# Net spin moment per atom and degree of spin polarisation near the Fermi level of crystals that contain manganese

For 13 crystals that contain manganese, the net spin moment per atom and degree of spin polarisation near the Fermi level were computed at the optB86b-vdW level with VASP. The results are collected in the table. The geometries used here had been relaxed with PBEsol. Unlike the other values, the mean atomic mass follows from the chemical formula.

| crystal | structure | mean atomic mass (u) | net moment per atom (μB) | degree of spin polarisation (%) |
|---|---|---|---|---|
| MnTe | wurtzite | 91.3 | 2.462 | 72 |
| MnFeCoPt | P4mm | 91.2 | 2.105 | 39 |
| Mn2Fe2Co | C2/m | 56.1 | 1.585 | 13 |
| Mn3Fe4 | R-3m | 55.5 | 1.563 | 41 |
| MnFeCo6 | P4/mmm | 58.0 | 1.238 | 3 |
| Mn3Ga2Fe3 | C2/m | 59.0 | 1.237 | 2 |
| MnFePt6 | P4/mmm | 160.2 | 1.087 | 2 |
| MnCoGe | P6_3/mmc | 62.2 | 0.951 | 11 |
| MnCu2SnS4 | I-42m | 53.6 | 0.601 | 21 |
| MnCoTeC | Pmn2_1 | 63.4 | 0.549 | 10 |
| MnCoSeC | Pmn2_1 | 51.2 | 0.481 | 26 |
| Rb2MnAgF6 | Fm-3m | 44.8 | 0.400 | 100 |
| VMnAsP | P3m1 | 52.9 | 0.396 | 2 |

For these crystals, the net spin moment per atom cannot be judged from the degree of spin polarisation near the Fermi level, as no clear trend is seen. Such calculations give no indication of whether every one of these crystals can be made, and some of them exist only on paper.